For 8 crystals of space group Pm, effective hole mass, effective electron mass and mean nearest-neighbour distance were calculated with r2SCAN using VASP. The results are given below. The mean atomic mass is not a calculated result. It follows directly from the chemical formula.

| crystal | hole mass (mₑ) | mean atomic mass (u) | electron mass (mₑ) | mean nearest-neighbour distance (Å) |
|---|---|---|---|---|
| AlIn7N8 | 0.2 | 58.9 | 0.055 | 2.09 |
| Ga2In2AsP3 | 0.2 | 67.1 | 0.084 | 2.43 |
| In3BN4 | 0.2 | 51.4 | 0.094 | 1.86 |
| MgZn3Cd4Te5Se3 | 0.3 | 96.6 | 0.117 | 2.61 |
| Al5In3Sb3As2P3 | 0.2 | 68.0 | 0.132 | 2.49 |
| Mg2Zn3Cd3O8 | 0.6 | 44.4 | 0.195 | 2.01 |
| Al2Ga2PN3 | 0.4 | 33.3 | 0.217 | 1.97 |
| Zn6WMoN8 | 1.4 | 49.0 | 1.495 | 1.93 |

In general, where the mean nearest-neighbour distance is larger, the mean atomic mass is higher too. Mg2Zn3Cd3O8 and In3BN4 deviate from this tendency. Mg2Zn3Cd3O8 has the larger mean nearest-neighbour distance of the two (2.01 Å against 1.86 Å), yet its mean atomic mass is lower than that of In3BN4 (44.4 u against 51.4 u). The largest mean nearest-neighbour distance in the table belongs to MgZn3Cd4Te5Se3 (2.61 Å), the smallest to In3BN4 (1.86 Å).